## Results for crystals of two elements: degree of spin polarisation near the Fermi level, maximum atomic spin moment, Fermi velocity and density of states near the Fermi level

Listed are 9 crystals of two elements with their degree of spin polarisation near the Fermi level, maximum atomic spin moment, Fermi velocity and density of states near the Fermi level, each calculated with r2SCAN in GPAW. Structural relaxation had been carried out separately, with PBE.

```
crystal   structure  degree of spin polarisation (%)  max. spin moment of an atom (μB)  mean Fermi velocity (×10⁵ m/s)  DOS within 0.2 eV of the Fermi level (states/eV per atom)
NiPd        WC type                             82.0                              1.01                            2.29                                                      1.490
AlNi3    Cu3Au type                             61.5                              0.38                            3.16                                                      0.563
NiPt3    Cu3Au type                             45.5                              1.06                            3.17                                                      1.353
CoCu       I4_1/amd                             62.1                              1.95                            3.63                                                      0.700
VAg3     Cu3Au type                             19.3                              2.67                            3.84                                                      0.464
VSe       NiAs type                             10.4                              2.38                            4.07                                                      0.298
CoAg         P4/nmm                             54.3                              2.01                            4.72                                                      0.592
NiPd           R-3m                             44.6                              1.07                            5.14                                                      0.534
CoAg        WC type                             48.4                              2.06                            5.51                                                      0.503
```

- At the extremes of maximum atomic spin moment stand VAg3 with 2.67 μB and AlNi3 with 0.38 μB.
- Where the density of states near the Fermi level is higher, the maximum atomic spin moment is mostly smaller.
- The tendency does not hold for NiPt3 and AlNi3: the density of states near the Fermi level of NiPt3 is higher (1.353 states/eV per atom against 0.563 states/eV per atom), but its maximum atomic spin moment, 1.06 μB, is larger than that of AlNi3, 0.38 μB.
- The mean maximum atomic spin moment is 0.88 μB for the 4 crystals that contain nickel and 2.21 μB for all others.